### Young's modulus, transverse speed of sound, mean nearest-neighbour distance and longitudinal speed of sound of crystals that contain cadmium

Below are Young's modulus, transverse speed of sound, mean nearest-neighbour distance and longitudinal speed of sound for 14 crystals that contain cadmium. Every value is a calculated result. The calculations used PBEsol and were run in VASP 6.6.1.

```
crystal	Young's modulus (GPa)	transverse speed of sound (km/s)	mean nearest-neighbour distance (Å)	longitudinal speed of sound (km/s)
CdPbTeSe (R3m)	57.8	1.66	2.9471	3.272
CsCdCl3 (cubic perovskite)	42.5	1.99	2.8200	3.735
CdCoO2 (P-4m2)	47.5	1.62	2.0014	4.844
Mg2Zn2CdO5 (Imm2)	94.8	2.66	1.9975	5.955
Cd2HgSe2S (I-4m2)	42.1	1.57	2.5913	3.478
La2MnCdO6 (R-3)	101.3	2.28	2.0251	5.243
Cd2HgTe3 (I-4m2)	37.8	1.47	2.8136	3.044
SrCdF4 (P4/nmm)	76.8	2.31	2.4020	4.915
MgZn2CdSe2S2 (P2)	59.3	2.23	2.4087	4.554
Ca2Mg3CdSb4 (Cm)	66.0	2.43	2.9168	4.184
Mg3CdTeSeS2 (Pmm2)	41.3	2.05	2.5289	4.417
CdCuAgSiSe4 (I-4)	53.9	1.89	2.3988	4.031
Cd2SnPbP4 (I-4)	71.2	2.24	2.5415	4.229
Cd4Te3Se (Pm-3m)	63.5	1.82	2.9622	3.542
```

The mean nearest-neighbour distance is largest for Cd4Te3Se (2.9622 Å) and smallest for Mg2Zn2CdO5 (1.9975 Å). As a rule, the longitudinal speed of sound is lower in crystals whose mean nearest-neighbour distance is larger. Compare Ca2Mg3CdSb4 with Cd2HgSe2S. The mean nearest-neighbour distance is 2.9168 Å for Ca2Mg3CdSb4 and 2.5913 Å for Cd2HgSe2S, so it is larger for Ca2Mg3CdSb4. The longitudinal speed of sound is 4.184 km/s for Ca2Mg3CdSb4 and 3.478 km/s for Cd2HgSe2S, which is higher for Ca2Mg3CdSb4.